For 12 crystals of space group Cm, the formation energy, effective hole mass and band gap were calculated with LDA. The calculations were done in CP2K 2026.2. The table shows the results. Measured band gaps are usually larger than those from LDA.

| crystal | formation energy (eV/atom) | hole mass (mₑ) | band gap (eV) |
|---|---|---|---|
| ZnPbSe2 | −0.3712 | 0.251 | 0.335 |
| GaAlSb2 | −0.1618 | 0.121 | 0.440 |
| AlGa2In3Se3S3 | −0.6078 | 0.244 | 0.628 |
| Al2InSb2As | −0.2270 | 0.135 | 0.650 |
| Sc2AlGaN4 | −1.6249 | 0.445 | 0.873 |
| Ga2Se3S2 | −0.4092 | 0.300 | 0.883 |
| MgCdSeS | −0.9443 | 0.373 | 1.354 |
| ScAl2InS6 | −1.2805 | 1.445 | 1.358 |
| MgZn2CdSe2S2 | −0.8585 | 0.319 | 1.435 |
| Mg3ZnTe4 | −0.7030 | 0.364 | 1.636 |
| Si2SeS3 | −0.6440 | 1.348 | 2.026 |
| ZnCdBr2Cl2 | −1.2176 | 1.017 | 2.868 |

Among these crystals, the effective hole mass is largest for ScAl2InS6, with 1.445 mₑ. It is smallest for GaAlSb2, with 0.121 mₑ. The effective hole mass and the formation energy seem to move in opposite directions. There may be exceptions to this. The trend does not hold for Si2SeS3 and MgCdSeS. Si2SeS3 has an effective hole mass of 1.348 mₑ, while MgCdSeS has 0.373 mₑ. However, Si2SeS3 has a formation energy of −0.6440 eV/atom, which is higher than the −0.9443 eV/atom of MgCdSeS.